**Maximum gap near the Fermi level and substitution energy across phosphorus-doped crystals**

We calculate the maximum gap near the Fermi level and substitution energy of 8 phosphorus-doped crystals with PBEsol, using SIESTA, and collect the results in the table below.

\begin{tabular}{lrrrr}
\hline
crystal & crystal structure & defect & max. gap near the Fermi level (eV) & substitution energy (eV) \\
\hline
MgCd2S3 & P3m1 & P-doped, cell of 24 atoms & 1.4 & 3.261 \\
Mg2TiO4 & Imma & P-doped, cell of 28 atoms & 0.9 & 7.664 \\
MnCdTe2 & Cm & P-doped, cell of 32 atoms & 0.8 & 0.815 \\
Hf2SN2 & P6\_3/mmc & P-doped, cell of 30 atoms & 0.7 & 2.686 \\
SiC & zinc blende & P-doped, cell of 32 atoms & 0.6 & 1.892 \\
Si & diamond & P-doped, cell of 32 atoms & 0.5 & 0.149 \\
Si3Ge7 & R3m & P-doped, cell of 30 atoms & 0.2 & 0.616 \\
Mg2Ge & antifluorite & P-doped, cell of 24 atoms & 0.2 & -0.224 \\
\hline
\end{tabular}

The maximum gap near the Fermi level mostly increases along with the substitution energy: a higher substitution energy usually comes with a larger maximum gap near the Fermi level. The tendency does not hold for P-doped Mg2TiO4 and P-doped MgCd2S3. With a substitution energy of 7.664 eV, P-doped Mg2TiO4 exceeds P-doped MgCd2S3 (3.261 eV) in this respect, but its maximum gap near the Fermi level of 0.9 eV is smaller than that of P-doped MgCd2S3, which is 1.4 eV. The mean maximum gap near the Fermi level is 0.4 eV among the 3 crystals that contain silicon and 0.8 eV among the others.

Each defect is neutral, and its energy refers to exchange of atoms with the pure elements.